**Calculated lattice parameter c, c-axis Drude plasma energy and volume per atom for crystals of the WC type**

I calculated the lattice parameter c, c-axis Drude plasma energy and volume per atom of 18 crystals of the WC type with PBEsol, using VASP, and the table lists the results.

```
crystal  c (Å)  c-axis Drude plasma energy (eV)  volume per atom (Å³)
FeNi     4.057                              5.2                10.736
MoB      2.981                              8.1                11.158
RuOs     4.282                              9.3                13.615
GaAg     4.351                              7.8                16.532
NiPt     4.183                              5.0                13.054
TiAl     4.621                              3.6                16.192
IrRu     4.310                              8.1                13.699
CoRu     4.024                              6.0                11.853
FeRu     4.013                              7.6                11.747
CuAg     4.343                              8.6                14.224
AuRu     4.596                              6.8                15.156
LiPt     4.212                              3.4                13.449
ZrTi     4.857                              3.4                19.651
CoPd     4.186                              5.9                12.751
TaC      2.859                              4.7                11.342
HfTi     4.771                              3.7                19.227
CrC      2.602                              4.8                 8.048
PtIr     4.495                              7.1                14.622
```

I find the largest volume per atom for ZrTi and the smallest for CrC, at 19.651 Å³ and 8.048 Å³ respectively. A larger lattice parameter c mostly goes with a larger volume per atom in this table. The volume per atom of FeNi is smaller than that of FeRu (10.736 Å³ against 11.747 Å³), even though FeNi has the larger lattice parameter c (4.057 Å against 4.013 Å).